This table gives calculated minimum direct gaps for 8 crystals of space group P4/mmm. The calculations used G0W0@PBE and were run in VASP 6.6.1. All structures had been relaxed with r2SCAN before these calculations. The mean atomic mass comes straight from the formula, not from the calculations.

```
crystal    mean atomic mass (u)  minimum direct gap (eV)
Sr2ZrHfO6                 54.09                     5.36
SrHfAl2O6                 41.61                     4.39
LaScAl2O6                 33.38                     3.84
BaSrTi2O6                 41.67                     3.24
SrCaTe2                   95.72                     2.93
HfSnO4                    60.20                     2.06
BaTiAl2O6                 33.52                     1.77
CaTaNO2                   53.41                     1.21
```

The range of minimum direct gap runs from 1.21 eV for CaTaNO2 up to 5.36 eV for Sr2ZrHfO6. There is no obvious link between the mean atomic mass and the minimum direct gap here. Crystals that contain strontium (4 of them) average 3.98 eV in minimum direct gap, against 2.22 eV for the remainder.